Listed are 10 crystals of space group P-4m2 that contain selenium together with their band gaps. The numbers come from calculations with LDA, run in VASP 6.6.1. Keep in mind that the mean atomic mass is simply worked out from the formula and is not an output of the calculations. Band gaps calculated with LDA are usually smaller than measured ones.

| crystal | mean atomic mass (u) | band gap (eV) |
|---|---|---|
| ZnHgSe2 | 105.98 | 0.000 |
| InAgSe2 | 95.16 | 0.000 |
| Zr3HfSe8 | 90.33 | 0.191 |
| CsKCdSe2 | 88.47 | 0.869 |
| ZnCdSe2 | 83.93 | 0.704 |
| GaAgSe2 | 83.88 | 0.000 |
| LuNbSe2O2 | 76.30 | 0.000 |
| MgCdSe2 | 73.66 | 1.407 |
| AlAgSe2 | 73.20 | 0.642 |
| GaCuSe2 | 72.80 | 0.000 |

- ZnCdSe2 and GaAgSe2 have nearly the same mean atomic mass (83.93 u and 83.88 u), but their band gaps differ clearly: 0.704 eV against 0.000 eV.
- There is no clear trend linking the mean atomic mass to the band gap in this set.
- A mean band gap of 0.993 eV is found for the 3 crystals that contain cadmium, against 0.119 eV for the remaining ones.